**Crystals of space group P4/mmm: minimum optical phonon frequency, elastic constant C12 and elastic constant C13**

Here are 10 crystals of space group P4/mmm. For each one the table gives the minimum optical phonon frequency, elastic constant C12 and elastic constant C13. These are calculated values, from EAM runs in LAMMPS.

| crystal | min. optical phonon at Γ (cm⁻¹) | C12 (GPa) | C13 (GPa) |
|---|---|---|---|
| AlFe2Co3 | 126.0 | 141.8 | 130.75 |
| NiAu2Pd | 68.8 | 119.8 | 149.24 |
| Fe4CoNi5 | 64.1 | 44.0 | 129.86 |
| Ta2Al5Ag | 60.9 | 164.0 | 91.41 |
| CoNi2Pt3 | 63.8 | 158.1 | 199.97 |
| NiAg2Au4Pt | −38.4 | 67.8 | 139.93 |
| FeAg | 154.7 | 77.6 | 114.01 |
| AuPd | 107.8 | 130.7 | 163.36 |
| Co6WMo | 108.3 | 219.8 | 164.87 |
| Fe5Co2Ni3 | 62.1 | 38.6 | 127.33 |

Do not look for a pattern between elastic constant C12 and minimum optical phonon frequency here. The table shows none. Of all the crystals here, FeAg has the highest minimum optical phonon frequency: 154.7 cm⁻¹. At the other end sits NiAg2Au4Pt, with −38.4 cm⁻¹. For the 5 crystals that contain nickel, the minimum optical phonon frequency averages 44.1 cm⁻¹. For all the others it averages 111.5 cm⁻¹.

A word on the signs. The table lists imaginary frequencies as negative numbers. Any such value shows that this form of the structure is not stable.